### Table of formation energy and effective electron mass, crystals of four elements

We calculated formation energy and effective electron mass for 12 crystals of four elements. The runs used r2SCAN+SOC in the unnamed plane-wave code. Results are in the table.

| crystal | formation energy (eV/atom) | electron mass (mₑ) |
|---|---|---|
| Sc3AgAs2Se2 (P-4m2) | −1.130 | 1.426 |
| MgPb5Te3Se3 (P3m1) | −0.477 | 0.480 |
| ZnPbSeS (R3m) | −0.576 | 0.528 |
| ZnAlSbSe (R3m) | −0.526 | 0.131 |
| Cs2PtClF5 (I4mm) | −2.254 | 1.849 |
| ZnSiSbAs (I2_12_12_1) | −0.115 | 0.087 |
| Cd2SiGeAs4 (I-4) | −0.182 | 0.048 |
| Cs2PtCl5F (I4mm) | −1.665 | 1.106 |
| Th2BrN2Cl (P4mm) | −2.359 | 0.711 |
| ZnAlPSe (R3m) | −0.788 | 0.359 |
| ScIn2BN4 (P3m1) | −0.394 | 0.208 |
| B3SbAsP (P3m1) | 0.026 | 0.321 |

In most cases, a larger effective electron mass goes with a lower formation energy. Sc3AgAs2Se2 and Th2BrN2Cl do not fit. With 1.426 mₑ against 0.711 mₑ, Sc3AgAs2Se2 has the larger effective electron mass. Its formation energy, −1.130 eV/atom, is nonetheless higher than that of Th2BrN2Cl, −2.359 eV/atom.

The 3 crystals that contain chlorine have a mean effective electron mass of 1.222 mₑ. The others average 0.399 mₑ. The effective electron mass of Cs2PtClF5 is the largest in the set (1.849 mₑ). The effective electron mass of Cd2SiGeAs4 is the smallest (0.048 mₑ).